The following table holds results for 9 films with (11-20) faces, namely their minimum direct gap and ionisation energy. These were computed with PBEsol in Quantum ESPRESSO 7.5. Before these calculations, the structures had been relaxed with a different method, PBE.

| crystal | crystal structure | film | minimum direct gap (eV) | ionisation energy (eV) |
|---|---|---|---|---|
| AlBAs2(11-20) | – | 9 Å, As at the surface | 0.8 | 5.0 |
| Li3LaSeC(11-20) | P3m1 | 6.1 Å | 1.0 | 3.2 |
| CuAgCl2(11-20) | P3m1 | 5.9 Å | 1.5 | 5.6 |
| AlAs(11-20) | wurtzite | 10.1 Å | 1.7 | 5.5 |
| BeTe(11-20) | wurtzite | 16.0 Å | 2.1 | 5.2 |
| AlBN2(11-20) | R3m | 8.6 Å | 2.6 | 5.1 |
| AlN(11-20) | wurtzite | 11.0 Å | 2.9 | 5.9 |
| MgO(11-20) | P6_3/mmc | 8.8 Å | 3.0 | 5.3 |
| BaSrF4(11-20) | R-3m | 8.6 Å | 5.5 | 6.5 |

In this table, a higher ionisation energy mostly goes along with a larger minimum direct gap. This does not hold for CuAgCl2(11-20) and AlBN2(11-20). Although CuAgCl2(11-20) has the higher ionisation energy of the two (5.6 eV against 5.1 eV), its minimum direct gap is smaller, at 1.5 eV against 2.6 eV. At 6.5 eV, the ionisation energy of BaSrF4(11-20) is the highest in this set, while Li3LaSeC(11-20) has the lowest ionisation energy, 3.2 eV.